## Crystals that contain osmium: formation energy, Young's modulus and linear thermal expansion coefficient at 300 K

The formation energy, Young's modulus and linear thermal expansion coefficient at 300 K given here for 12 crystals that contain osmium are computed values. They come from PBEsol calculations carried out with VASP.

| crystal | formation energy (eV/atom) | Young's modulus (GPa) | linear thermal expansion at 300 K (×10⁻⁶/K) |
|---|---|---|---|
| TiOs (CsCl type) | −0.721 | 364 | 6 |
| ZrTi2Os3 (P-3m1) | −0.613 | 317 | 6 |
| Ti3Ru2Os (P-3m1) | −0.746 | 317 | 6 |
| ZrOs2 (P6_3/mmc) | −0.390 | 263 | 6 |
| Al4RuOs3 (Im-3m) | −0.440 | 318 | 7 |
| Al8RuOs3 (Immm) | −0.580 | 349 | 7 |
| Al4CoOs3 (Im-3m) | −0.419 | 302 | 8 |
| Al4Ru3Os (Im-3m) | −0.566 | 303 | 8 |
| Al8Ru3Os (Immm) | −0.636 | 325 | 8 |
| Al4Co3Os (Im-3m) | −0.566 | 328 | 8 |
| LiOsO3 (R3c) | −1.407 | 226 | 9 |
| Al4Ni3Os (Im-3m) | −0.618 | 224 | 10 |

The data give no sign of a systematic connection between linear thermal expansion coefficient at 300 K and formation energy. The formation energy of ZrOs2 is the highest in this set, at −0.390 eV/atom. At the other end, LiOsO3 has a formation energy of −1.407 eV/atom.